### Crystals that contain antimony: volume per atom, density and minimum direct gap

This entry lists 11 crystals that contain antimony together with their volume per atom, density and minimum direct gap, which I obtained from r2SCAN calculations in the unnamed plane-wave code.

| crystal | structure | volume per atom (Å³) | density (g/cm³) | minimum direct gap (eV) |
|---|---|---|---|---|
| Ta2NbSbO10 | Pmm2 | 12.419 | 7.03 | 2.39 |
| K2TaSbO6 | P4/mmm | 12.566 | 6.30 | 2.19 |
| Sr6Li2SbAsO12 | R-3 | 13.555 | 5.17 | 4.12 |
| NbFeSb | half-Heusler | 17.329 | 8.64 | 1.40 |
| MgGeSbN | P3m1 | 20.706 | 4.67 | 0.39 |
| Ga4SbAs2P | Pmm2 | 23.479 | 5.14 | 0.65 |
| Al4SbAs3 | P-43m | 24.440 | 3.86 | 1.11 |
| Al2SbAs | Pmm2 | 26.037 | 4.00 | 1.31 |
| Al3Ga2Sb5 | I-4m2 | 29.231 | 4.71 | 0.98 |
| ZnCdSb4 | F222 | 29.920 | 6.15 | 0.30 |
| Al2In3Sb5 | Imm2 | 32.729 | 5.11 | 0.74 |

I see the volume per atom and the minimum direct gap moving in opposite directions in most cases: a crystal with a larger volume per atom usually has a smaller minimum direct gap. Al2SbAs does not fit this: its volume per atom is larger than that of MgGeSbN (26.037 Å³ against 20.706 Å³), yet its minimum direct gap is larger (1.31 eV against 0.39 eV). Al3Ga2Sb5 and Ga4SbAs2P likewise break the pattern. Of the two, Al3Ga2Sb5 has the larger volume per atom, 29.231 Å³ against 23.479 Å³ for Ga4SbAs2P. Even so, the minimum direct gap I obtained for Al3Ga2Sb5, 0.98 eV, is larger than the 0.65 eV of Ga4SbAs2P.